Summary of band gap and maximum atomic spin moment for crystals that contain oxygen

We calculated the band gap and maximum atomic spin moment of 9 crystals that contain oxygen with AM05+U, using VASP, and the results are given below. The structures had been relaxed beforehand with PBEsol.

```json
[
  {"crystal": "La2ScFeO6", "structure": "R-3", "band gap (eV)": 2.12, "max. spin moment of an atom (μB)": 4.3},
  {"crystal": "LaScFeBiO6", "structure": "R3", "band gap (eV)": 2.23, "max. spin moment of an atom (μB)": 4.3},
  {"crystal": "VFeO3", "structure": "R3c", "band gap (eV)": 0.42, "max. spin moment of an atom (μB)": 4.2},
  {"crystal": "Ba2VFeO6", "structure": "Pmm2", "band gap (eV)": 0.00, "max. spin moment of an atom (μB)": 4.2},
  {"crystal": "CrBiO3", "structure": "R3c", "band gap (eV)": 2.16, "max. spin moment of an atom (μB)": 3.0},
  {"crystal": "CrSbO3", "structure": "R3c", "band gap (eV)": 2.35, "max. spin moment of an atom (μB)": 3.0},
  {"crystal": "ScCrO3", "structure": "R3c", "band gap (eV)": 2.95, "max. spin moment of an atom (μB)": 2.9},
  {"crystal": "TiNbV2O8", "structure": "Pmmm", "band gap (eV)": 0.00, "max. spin moment of an atom (μB)": 1.4},
  {"crystal": "Cu2GeSnO6", "structure": "R3", "band gap (eV)": 0.00, "max. spin moment of an atom (μB)": 0.6}
]
```

No clear relation between maximum atomic spin moment and band gap showed up in this table. Taken as a group, the 4 crystals that contain iron averaged 4.2 μB in maximum atomic spin moment, the remaining ones 2.2 μB.